For 9 crystals that contain gold, the table gives the effective electron mass, formation energy and band gap as we calculate them with PBE, using VASP. The formula alone gives the mean atomic mass, so this column is not a calculated result.

```
crystal    structure  electron mass (mₑ)  formation energy (eV/atom)  band gap (eV)  mean atomic mass (u)
Na6CuAuO4       Cmmm                 1.0                     -1.1261           1.50                 38.54
Li3AuO2         R-3c                 0.9                     -1.3113           3.15                 41.63
RbAuC2N2         R-3                 0.8                     -0.1552           3.37                 55.75
AuSn2SbO6       Pmm2                 0.5                     -1.0104           0.46                 65.21
LiAuS2            P1                 0.7                     -0.4069           0.37                 67.01
Au2SnS3           Cc                 0.7                     -0.2036           1.23                101.47
CsCuAuBr3       Ama2                 0.7                     -0.7735           1.04                105.52
NaAu3Se2       P-3m1                 0.2                     -0.3058           0.85                128.64
TlAu3S2         C2/m                 0.3                     -0.0761           0.77                143.23
```

The effective electron mass ranges from 0.2 mₑ for NaAu3Se2 to 1.0 mₑ for Na6CuAuO4. In most cases, a larger effective electron mass goes with a lower mean atomic mass. The tendency does not hold for Au2SnS3 and AuSn2SbO6. Although Au2SnS3 has the larger effective electron mass of the two, 0.7 mₑ against 0.5 mₑ, its mean atomic mass of 101.47 u is higher than the 65.21 u of AuSn2SbO6. PBE usually gives band gaps smaller than those measured.